## Computed transverse speed of sound and density of crystals of four elements

I computed transverse speed of sound and density for 19 crystals of four elements with Stillinger-Weber, using LAMMPS. The results are in the table.

| crystal | structure | transverse speed of sound (km/s) | density (g/cm³) |
|---|---|---|---|
| Hg6Te3Se2S | P3m1 | 1.4 | 8.1 |
| ZnHg3SeS3 | Pm | 1.9 | 7.1 |
| CdHgTeSe | P3m1 | 1.7 | 7.0 |
| ZnCdHg2Te4 | I-42m | 1.6 | 7.0 |
| ZnCd2Hg3Te6 | P1 | 1.6 | 7.0 |
| Cd4Hg2Te3Se3 | P3m1 | 1.8 | 6.6 |
| Cd2Hg2SeS3 | Cm | 2.2 | 6.5 |
| Cd3Hg3TeS5 | P3m1 | 2.1 | 6.5 |
| Cd2HgSe2S | Imm2 | 2.1 | 6.3 |
| Zn3HgTe3Se | Cm | 1.8 | 6.3 |
| Zn3CdHgTe5 | Cm | 1.7 | 6.3 |
| Zn3HgTe2S2 | P3m1 | 2.2 | 5.9 |
| Cd8Te6SeS | Pmm2 | 2.0 | 5.8 |
| Cd6Te3Se2S | P31m | 2.1 | 5.7 |
| ZnCdHgS3 | Imm2 | 2.2 | 5.7 |
| Zn3CdTe2Se2 | Pm | 2.3 | 5.6 |
| ZnCd2HgS4 | Cm | 2.4 | 5.4 |
| Zn2CdSe2S | Cm | 2.6 | 5.1 |
| Zn4TeSeS2 | Pmm2 | 2.5 | 4.8 |

Crystals with a higher density mostly have a lower transverse speed of sound. One exception: Cd2Hg2SeS3 has a higher density than Cd8Te6SeS, 6.5 g/cm³ against 5.8 g/cm³, but its transverse speed of sound is higher, 2.2 km/s against 2.0 km/s.